For each of 6 crystals that contain zirconium, the table gives the mean nearest-neighbour distance and density of states near the Fermi level, computed with GAM using the VASP 6.6.1 code.

| crystal | mean nearest-neighbour distance (Å) | DOS within 0.2 eV of the Fermi level (states/eV per atom) |
|---|---|---|
| Zr6In2Ni (P-62m) | 2.88 | 1.240 |
| Zr6NiSn2 (P-62m) | 2.86 | 0.828 |
| Zr6Ga2Ni (P-62m) | 2.81 | 1.142 |
| Zr6NiGe2 (P-62m) | 2.78 | 0.901 |
| Zr2CN (Pnnm) | 2.31 | 0.422 |
| ZrNb2CN2 (I4/mmm) | 2.19 | 0.382 |

The mean nearest-neighbour distance spans the range from 2.19 Å for ZrNb2CN2 to 2.88 Å for Zr6In2Ni. As a loose trend, the density of states near the Fermi level is higher in those crystals whose mean nearest-neighbour distance is larger. The comparison of Zr6NiSn2 with Zr6Ga2Ni goes against the trend. With 2.86 Å to 2.81 Å, Zr6NiSn2 has the larger mean nearest-neighbour distance, but with 0.828 states/eV per atom to 1.142 states/eV per atom, its density of states near the Fermi level is the lower of the two. Although Zr6In2Ni and Zr6NiSn2 barely differ in mean nearest-neighbour distance (2.88 Å and 2.86 Å), their density of states near the Fermi level is clearly different (1.240 states/eV per atom and 0.828 states/eV per atom).